Values of linear thermal expansion coefficient at 300 K, bulk modulus, longitudinal speed of sound and Debye temperature for crystals of space group Pm-3m

The linear thermal expansion coefficient at 300 K, bulk modulus, longitudinal speed of sound and Debye temperature shown here for 13 crystals of space group Pm-3m come from PBEsol calculations run in VASP 6.6.1.

| crystal | linear thermal expansion at 300 K (×10⁻⁶/K) | bulk modulus (GPa) | longitudinal speed of sound (km/s) | elastic Debye temperature (K) |
|---|---|---|---|---|
| Lu3InN | 8.90 | 103.88 | 4.36 | 324.84 |
| Ca4Se3S | 14.73 | 54.07 | 5.32 | 358.41 |
| HfTi3C4 | 5.85 | 259.03 | 8.34 | 757.22 |
| SrPb3Se4 | 21.03 | 51.15 | 3.44 | 207.59 |
| Mg8Ge3Sn | 15.63 | 50.57 | 5.56 | 397.43 |
| CdPb3F8 | 24.13 | 84.19 | 3.91 | 240.86 |
| Sc3HfN4 | 6.64 | 237.75 | 8.39 | 760.85 |
| Ba3SrF8 | 18.22 | 64.95 | 4.56 | 299.58 |
| Hf4CN3 | 5.79 | 284.65 | 6.21 | 536.58 |
| Ba3PbF8 | 20.88 | 65.93 | 4.17 | 263.92 |
| La4P3S | 8.84 | 82.68 | 5.21 | 332.08 |
| Sr3SbN | 12.99 | 50.36 | 4.65 | 317.67 |
| CaPb3S4 | 16.81 | 60.73 | 3.99 | 254.04 |

On the whole, a higher Debye temperature goes along with a higher longitudinal speed of sound in this table. Compare Lu3InN with Ba3SrF8. Although the Debye temperature of Lu3InN is higher (324.84 K against 299.58 K), its longitudinal speed of sound is lower, at 4.36 km/s against 4.56 km/s.